# Table of lattice parameter b, density, lattice parameter a and band gap for crystals of space group Amm2 that contain phosphorus

For each of the 16 crystals of space group Amm2 that contain phosphorus below, the lattice parameter b, density, lattice parameter a and band gap were calculated with LDA, using GPAW.

\begin{tabular}{lrrrr}
\hline
crystal & b (Å) & density (g/cm³) & a (Å) & band gap (eV) \\
\hline
Al4Sb3P & 8.3951 & 4.01 & 4.194 & 0.4 \\
Al2Ga2Sb3P & 8.3714 & 4.73 & 4.181 & 0.2 \\
Ga4Sb3P & 8.3444 & 5.47 & 4.170 & 0.0 \\
Ga2In2SbP3 & 8.1939 & 5.01 & 4.062 & 0.0 \\
Al4SbAs2P & 8.0739 & 3.67 & 4.033 & 0.7 \\
Al4As3P & 7.8995 & 3.47 & 3.950 & 1.2 \\
Al2Ga2AsP3 & 7.7600 & 3.64 & 3.881 & 1.2 \\
Al4AsP3 & 7.7587 & 2.77 & 3.880 & 1.2 \\
Al3GaAsP3 & 7.7612 & 3.20 & 3.879 & 1.1 \\
AlGa3AsP3 & 7.7573 & 4.07 & 3.879 & 1.2 \\
Ga4AsP3 & 7.7557 & 4.50 & 3.878 & 1.3 \\
AlGa3P4 & 7.6890 & 3.72 & 3.846 & 1.4 \\
B4BiP3 & 6.6916 & 5.43 & 3.325 & 0.0 \\
B4SbP3 & 6.6077 & 4.20 & 3.294 & 0.4 \\
W3Mo3B2P2 & 9.7004 & 12.37 & 3.049 & 0.0 \\
B2PN & 6.6992 & 2.35 & 2.805 & 0.0 \\
\hline
\end{tabular}

Al4Sb3P has the largest lattice parameter a in the table, at 4.194 Å, while B2PN has the smallest, at 2.805 Å. There is a broad tendency for the lattice parameter b and the lattice parameter a to rise together, with some exceptions. The tendency does not hold for W3Mo3B2P2 and Al2Ga2AsP3. Although W3Mo3B2P2 has a larger lattice parameter b (9.7004 Å, against 7.7600 Å for Al2Ga2AsP3), its lattice parameter a of 3.049 Å is smaller than the 3.881 Å of Al2Ga2AsP3. Averaged over the 4 crystals that contain boron, the lattice parameter a is 3.118 Å, compared with 3.986 Å for the others.

Measured band gaps are generally larger than those obtained with LDA. Volumes from LDA tend to be a little smaller than measured ones, which makes the densities slightly high.